**Density and minimum direct gap calculated for crystals of two elements**

Calculations with LDA in CP2K 2026.2 give the density and minimum direct gap of the 15 crystals of two elements listed in the table below. The mean atomic mass in the table is not a result of the calculations. It follows directly from the formula.

```
crystal     structure  density (g/cm³)  mean atomic mass (u)  minimum direct gap (eV)
PbO              Pbcm            10.19                111.60                      2.2
SiSe2            Ibam             3.91                 62.01                      1.5
Na2Te        P6_3/mmc             3.67                 57.86                      0.9
Si3Ge5           Pmm2             4.45                 55.93                      0.6
K2Se     antifluorite             2.50                 52.39                      2.4
Zn3P2        P4_2/nmc             4.90                 51.62                      0.2
NaBr        CsCl type             3.64                 51.45                      3.6
SnO2           P6_3mc             6.81                 50.24                      1.4
Y2O3         P4_2/mcm             4.97                 45.16                      0.4
GeC            P6_3mc             6.15                 42.32                      3.8
Na2Se    antifluorite             2.80                 41.65                      2.0
Sc2O3        P4_2/mcm             3.67                 27.58                      0.4
Sc2O3             R3m             3.91                 27.58                      3.5
Si3C5              Cm             2.69                 18.04                      0.2
CO2            P6_222             3.07                 14.67                      6.5
```

For Zn3P2 the mean atomic mass is 51.62 u, for NaBr it is 51.45 u, hardly different. The minimum direct gap of the two, 0.2 eV and 3.6 eV, differs clearly. Between the mean atomic mass and the minimum direct gap no clear relation can be seen in this table.